Listed below are the mean nearest-neighbour distance, minimum direct gap, ionisation energy and surface energy of 10 films with (010) faces that contain oxygen. The numbers come from calculations with PBEsol as the method and VASP as the code.

| crystal | crystal structure | film | mean nearest-neighbour distance (Å) | minimum direct gap (eV) | ionisation energy (eV) | surface energy (J/m²) |
|---|---|---|---|---|---|---|
| KClO3(010) | P2_1/m | 8.4 Å | 1.735 | 5.090 | 6.7 | 0.19 |
| HfGeO4(010) | P2_1/m | 3.9 Å | 1.811 | 4.483 | 7.7 | 0.46 |
| Cs2BrClO6(010) | Cm | 12.8 Å | 1.896 | 4.182 | 6.5 | 0.15 |
| Mg4ZnO5(010) | Immm | 6.3 Å | 2.096 | 2.681 | 5.0 | 0.97 |
| TiO2(010) | Pbcn | 8.2 Å | 1.838 | 2.654 | 7.2 | 1.00 |
| NbAlO4(010) | P2_12_12 | 7.4 Å | 1.863 | 2.326 | 6.5 | 1.35 |
| MgZn2CdO4(010) | Cm | 6.6 Å | 1.937 | 1.437 | 5.9 | 0.99 |
| HfSiO4(010) | Cmmm | 16.3 Å | 1.848 | 1.351 | 7.1 | 1.42 |
| GeSnO4(010) | Cmmm | 6.6 Å | 1.925 | 1.344 | 7.7 | 0.98 |
| In2O3(010) | Pbcn | 5.5 Å | 2.086 | 0.677 | 6.3 | 1.35 |

As a rule, where the surface energy is higher, the minimum direct gap is smaller. The surface energy of NbAlO4(010) is higher than that of GeSnO4(010), 1.35 J/m² compared with 0.98 J/m², and still its minimum direct gap is larger: 2.326 eV for NbAlO4(010), 1.344 eV for GeSnO4(010). No crystal here exceeds HfSiO4(010) in surface energy, which reaches 1.42 J/m², and none falls below Cs2BrClO6(010), which comes to 0.15 J/m².